For 13 point defects in crystals that contain yttrium I have computed the change in volume per atom and distance to the site's neighbours with LDA, using CP2K. The results are collected in the table below.

| crystal | crystal structure | defect | change in volume (%) | mean distance to neighbours (Å) |
|---|---|---|---|---|
| YScO3 | R3c | 16.7% Cl | 14.44 | 2.64 |
| YSc4N5 | I4/mmm | 10% O | -0.72 | 2.31 |
| YSc2Al2N5 | R3m | 20% C | 2.05 | 2.34 |
| Y2Sc5InN8 | C222 | 10% Ti | -1.29 | 2.17 |
| YScInN3 | C2/m | 16.7% Cd | 0.25 | 2.46 |
| YSc2InN4 | Pmm2 | 12.5% C, +2% biaxial strain in the (001) plane | 0.45 | 2.34 |
| Y4AsClO4 | P2/m | 25% N | 2.64 | 2.21 |
| NaYS2 | R-3m | 14.3% Cd | -0.93 | 2.78 |
| Y2AsBr3 | P4/mmm | Se-doped, cell of 24 atoms | -0.08 | 2.86 |
| YCI | C2/m | 12.5% Sc | -1.32 | 2.44 |
| YAl2 | cubic Laves | Sn-doped, cell of 24 atoms | 1.36 | 2.83 |
| Y2C3N6 | C2/m | 8.33% As | 22.04 | 1.77 |
| Y2CdS4 | spinel | Tl-doped, cell of 28 atoms | 1.32 | 2.64 |

The largest distance to the site's neighbours in the table belongs to Se-doped Y2AsBr3 and the smallest to Y2C3N6 with 8.33% As. The change in volume per atom gives little indication of the distance to the site's neighbours here. The two do not appear to be related in any clear way. Among the crystals that contain nitrogen, of which there are 6, the distance to the site's neighbours averages 2.23 Å, while among the rest it averages 2.63 Å.